GPAW 26.7.0 was used to calculate the maximum shift of a host atom, defect formation energy, maximum gap near the Fermi level and outward shift of the neighbours of 11 point defects in crystals that contain germanium with PBE, and the results were entered in the table.

| crystal | crystal structure | defect | max. shift of a host atom (Å) | defect formation energy (eV) | max. gap near the Fermi level (eV) | mean outward shift of neighbours (Å) |
|---|---|---|---|---|---|---|
| Si3Ge5 | P-43m | Si-on-Ge antisite (next to 4 Ge), cell of 32 atoms | 0.044 | -0.02 | 0.4 | -0.04 |
| SiGe5N8 | Pm | Ge vacancy (site 1 of 5), cell of 27 atoms | 0.285 | 8.68 | 1.3 | -0.01 |
| Si3Ge3N8 | R3 | N vacancy (next to 3 Si), cell of 27 atoms | 0.127 | 4.90 | 1.6 | 0.01 |
| Si2Ge | I-4m2 | Ge-on-Si antisite (next to 4 Si), cell of 30 atoms | 0.045 | -0.02 | 0.6 | 0.04 |
| MgGeO3 | Cm | O vacancy (site 3 of 6), cell of 29 atoms | 0.302 | 3.34 | 0.9 | -0.03 |
| Si4Ge3 | Cm | Ge-on-Si antisite (site 4 of 8), cell of 28 atoms | 0.047 | -0.04 | 0.5 | 0.04 |
| SiGe2 | P3m1 | Si-on-Ge antisite (site 3 of 8), cell of 36 atoms | 0.048 | 0.07 | 0.5 | -0.04 |
| SiGe | Amm2 | Si-on-Ge antisite (next to 1 Ge and 3 Si), −1.2% biaxial strain in the (100) plane, cell of 32 atoms | 0.044 | -0.12 | 0.4 | -0.04 |
| SiGe3S8 | C2 | S vacancy (site 2 of 4), cell of 23 atoms | 0.542 | 1.76 | 1.5 | -0.38 |
| Si4GeC5 | I-4m2 | Si-on-Ge antisite, cell of 50 atoms | 0.075 | -1.34 | 1.4 | -0.08 |
| Si3Ge | P3m1 | Ge-on-Si antisite (next to 1 Ge and 3 Si), −1.5% biaxial strain in the (0001) plane, cell of 36 atoms | 0.048 | -0.08 | 0.4 | 0.04 |

The crystals with the larger maximum gap near the Fermi level generally also had the larger maximum shift of a host atom. The tendency did not hold for the Ge-on-Si antisite in Si2Ge and the Ge-on-Si antisite in Si3Ge. With a larger maximum gap near the Fermi level (0.6 eV against 0.4 eV), the Ge-on-Si antisite in Si2Ge nevertheless had the smaller maximum shift of a host atom of the two (0.045 Å against 0.048 Å).